CHGNet 0.3.0 calculations in the chgnet package give the longitudinal speed of sound and density shown below for 11 crystals that contain tantalum.

| crystal | longitudinal speed of sound (km/s) | density (g/cm³) |
|---|---|---|
| NaLaTaAlO6 (F-43m) | 6.5 | 6.574 |
| Mg2TaMoO6 (R3) | 5.6 | 6.044 |
| TaWO5 (Amm2) | 5.6 | 7.443 |
| TaN (WC type) | 5.4 | 14.829 |
| TiTa2CrO8 (Imm2) | 5.3 | 7.093 |
| LiTaO3 (R3c) | 5.2 | 7.163 |
| Ba2TaRuO6 (Fm-3m) | 5.0 | 7.819 |
| Hf2TiTaO8 (P2) | 5.0 | 7.331 |
| TaC (rock salt) | 4.9 | 14.209 |
| TaSi2 (P6_222) | 4.6 | 8.950 |
| TaW2 (Fmmm) | 4.3 | 18.098 |

Where the longitudinal speed of sound is higher, the density is usually lower. Compared with Hf2TiTaO8, TaN has a higher longitudinal speed of sound (5.4 km/s, 5.0 km/s) and still a higher density (14.829 g/cm³, 7.331 g/cm³). For the 7 entries that contain oxygen, the mean longitudinal speed of sound comes to 5.5 km/s, compared with 4.8 km/s for the rest.